# Calculated maximum atomic spin moment, work function and density of states near the Fermi level of films with (010) faces

18 films with (010) faces are listed below with their maximum atomic spin moment, work function and density of states near the Fermi level. All values were calculated with PBE in the unnamed code.

| crystal | crystal structure | film | max. spin moment of an atom (μB) | work function (eV) | DOS within 0.2 eV of the Fermi level (states/eV per atom) |
|---|---|---|---|---|---|
| Zr2Ti2VN5(010) | Immm | 4.4 Å | 0.93 | 2.70 | 0.585 |
| CaEuSb4(010) | – | 9 Å, Eu at the surface | 6.77 | 3.61 | 0.688 |
| Ti2CuSi(010) | – | 7 Å, Cu at the surface | 0.13 | 4.00 | 1.106 |
| Fe2CoNi(010) | Cm | 6.3 Å | 2.91 | 4.26 | 0.995 |
| TiAl2CoPt2(010) | Amm2 | 7.8 Å | 0.77 | 4.42 | 0.619 |
| VFeB2(010) | Amm2 | 9.0 Å | 1.80 | 4.43 | 0.644 |
| CoNi2Pd(010) | C2/m | 7.8 Å | 2.04 | 4.46 | 1.367 |
| Co5NiRu(010) | Cm | 6.3 Å | 1.93 | 4.53 | 1.486 |
| Fe3CoNiPd(010) | Amm2 | 7.4 Å | 2.99 | 4.56 | 1.064 |
| MnZnPd4(010) | P2_1/m | 8.3 Å | 4.08 | 4.56 | 0.359 |
| FeNi(010) | Cmmm | 21.5 Å | 2.94 | 4.61 | 0.812 |
| CrSb2(010) | Pnnm | 10.3 Å | 3.28 | 4.66 | 0.612 |
| MnFe2Co(010) | Imm2 | 8.1 Å | 3.07 | 4.72 | 1.120 |
| Fe5Co(010) | Cmmm | 6.0 Å | 2.72 | 4.84 | 0.987 |
| FeB(010) | Pnma | 8.8 Å | 1.61 | 4.85 | 0.878 |
| Fe3Se4(010) | C2/m | 6.8 Å | 2.06 | 4.93 | 0.690 |
| FeCoB2(010) | P2_1/m | 7.5 Å | 1.85 | 5.07 | 0.607 |
| TiRuO4(010) | Cmmm | 6.7 Å | 0.87 | 5.76 | 0.505 |

The maximum atomic spin moment and the density of states near the Fermi level show no consistent connection here. Ti2CuSi(010) sits at the bottom in maximum atomic spin moment with 0.13 μB. CaEuSb4(010) sits at the top with 6.77 μB. Mean maximum atomic spin moment: 0.68 μB for the 4 crystals that contain titanium, 2.86 μB for the rest.